In this table you will find 13 crystals of space group P3m1. I computed their volume per atom, transverse speed of sound and Young's modulus with PET-OMat-S, running UPET 0.3.1.

```
crystal      volume per atom (Å³)  transverse speed of sound (km/s)  Young's modulus (GPa)
TaVC                         12.5                              2.94                 245.47
Zn5HgSe2S4                   22.4                              2.34                  71.53
CoNi2Mo2Si4                  14.1                              2.89                 143.16
Ga6SbP5                      22.2                              3.07                 101.47
Ga3BSbP3                     20.2                              2.81                  91.41
TaRuCN                       10.8                              2.01                 135.11
LiAlS2                       20.1                              3.22                  53.69
FeNiPt2                      13.8                              2.12                 184.76
Al2InSb3                     32.2                              2.22                  58.21
CuAgRh                       14.6                              2.28                 144.21
Cd4Hg2SeS5                   27.0                              1.73                  45.28
ZrTaNbN3                     11.3                              2.94                 235.13
Ge2PbC3                      14.3                              3.56                 229.14
```

At one end of the range in Young's modulus stands TaVC with 245.47 GPa, at the other Cd4Hg2SeS5 with 45.28 GPa. Where the volume per atom is larger, the Young's modulus is mostly lower. Not every pair fits. For Ge2PbC3 and TaRuCN the volume per atom is 14.3 Å³ and 10.8 Å³, the Young's modulus 229.14 GPa and 135.11 GPa, so Ge2PbC3 has the higher Young's modulus in spite of its larger volume per atom. Among the 3 crystals that contain sulfur, the Young's modulus averages 56.83 GPa. Among the others it averages 156.81 GPa. With 14.1 Å³ and 14.3 Å³, CoNi2Mo2Si4 and Ge2PbC3 are almost equal in volume per atom. Their Young's modulus, however, is 143.16 GPa and 229.14 GPa.